## Results for single layers: mean nearest-neighbour distance and in-plane Young's modulus

The table below lists the mean nearest-neighbour distance and in-plane Young's modulus of 8 single layers, which I calculated with PET-OMAD-S in UPET.

```
crystal        mean nearest-neighbour distance (Å)  in-plane Young's modulus (N/m)
Bi                                           2.988                            31.0
Pb2BrN                                       2.448                            37.7
SbAsTe2Se                                    2.866                            38.3
Ga3In3Te3Se2S                                2.581                            45.2
Ta2SiS2                                      2.499                            50.8
Sc2Te2Se                                     2.807                            69.5
SnO2                                         2.102                           119.8
Al3BN4                                       1.621                           130.6
```

At one end of the range in mean nearest-neighbour distance stands Bi with 2.988 Å, at the other Al3BN4 with 1.621 Å. As a rough rule, the larger the mean nearest-neighbour distance, the lower the in-plane Young's modulus, with some exceptions. I would point to Sc2Te2Se and Pb2BrN as a case that goes against this. Although Sc2Te2Se has the larger mean nearest-neighbour distance (2.807 Å, compared with 2.448 Å), its in-plane Young's modulus (69.5 N/m) is higher than that of Pb2BrN (37.7 N/m).